The 9 films that contain zinc below are listed with their ionisation energy and band gap, computed by r2SCAN+D4 in the unnamed plane-wave code. Crystal structures were relaxed beforehand with r2SCAN.

| crystal | crystal structure | film | ionisation energy (eV) | band gap (eV) |
|---|---|---|---|---|
| MgZn2Cd3O6(10-10) | P31m | 5.1 Å | 6.0 | 1.7 |
| MgZn3Cd2O6(10-10) | P31m | 5.1 Å | 5.8 | 1.8 |
| Zn2BeSe2S(11-20) | P3m1 | 9.5 Å | 6.0 | 2.8 |
| ZnHgTeSe(11-20) | P3m1 | 4.3 Å | 5.8 | 2.4 |
| MgZn4S5(100) | Imm2 | 3.8 Å | 6.5 | 3.5 |
| HgZnTe2(11-20) | R3m | 4.4 Å | 5.4 | 1.9 |
| ZnSe(11-20) | wurtzite | 8.1 Å | 6.1 | 2.7 |
| MgZnSe2(11-20) | P3m1 | 8.3 Å | 6.3 | 3.0 |
| ZnCd2S3(100) | C2 | 6.0 Å | 6.2 | 2.4 |

A larger band gap mostly goes with a higher ionisation energy in these crystals. Counter to this, Zn2BeSe2S(11-20) combines a larger band gap than ZnCd2S3(100) (2.8 eV against 2.4 eV) with a lower ionisation energy (6.0 eV against 6.2 eV). The ionisation energy ranges from 5.4 eV for HgZnTe2(11-20) to 6.5 eV for MgZn4S5(100).